Calculated with SOGGA in VASP: volume per atom and density of 14 crystals that contain titanium. No calculation went into the mean atomic mass. It is taken from the formula.

```
crystal,structure,volume per atom (Å³),mean atomic mass (u),density (g/cm³)
TiSi2,Fddd,13.65,34.7,4.22
TiRuGe,P-62m,14.58,73.9,8.41
ZrTi3C4,Cmmm,10.58,35.4,5.55
CaTiO3,cubic perovskite,11.31,27.2,3.99
TiO2,I4_1/amd,11.29,26.6,3.91
Zr4Ti4Ag3Au,I4mm,18.33,89.7,8.13
SrTiO3,cubic perovskite,11.77,36.7,5.18
SrCaTi2O6,P4/mmm,11.54,31.9,4.60
TiTaSi4,P2/c,13.92,56.9,6.78
TiCu,P4/nmm,13.74,55.7,6.73
HfTiCN,P4mm,10.75,63.1,9.74
TiCo2Sn,Heusler,13.43,71.1,8.79
Ti4CN2,I-4m2,10.72,33.1,5.12
Zr4Ti4CdAg3,I4mm,18.62,82.7,7.38
```

Of all entries, Zr4Ti4CdAg3 shows the largest volume per atom (18.62 Å³) and ZrTi3C4 the smallest (10.58 Å³). Mostly, the mean atomic mass is higher in crystals whose volume per atom is larger. TiSi2 and HfTiCN go against this. TiSi2 has the larger volume per atom (13.65 Å³ against 10.75 Å³), yet its mean atomic mass is lower: 34.7 u against 63.1 u. Nearly equal volume per atom (13.65 Å³ for TiSi2, 13.43 Å³ for TiCo2Sn) comes here with clearly different mean atomic mass, 34.7 u against 71.1 u. Split the table into the 3 crystals that contain zirconium and the rest. The mean volume per atom is 15.84 Å³ in the first group and 12.43 Å³ in the second.

Not all of these crystals need be possible to make, and such calculations do not settle it. Some exist only on paper.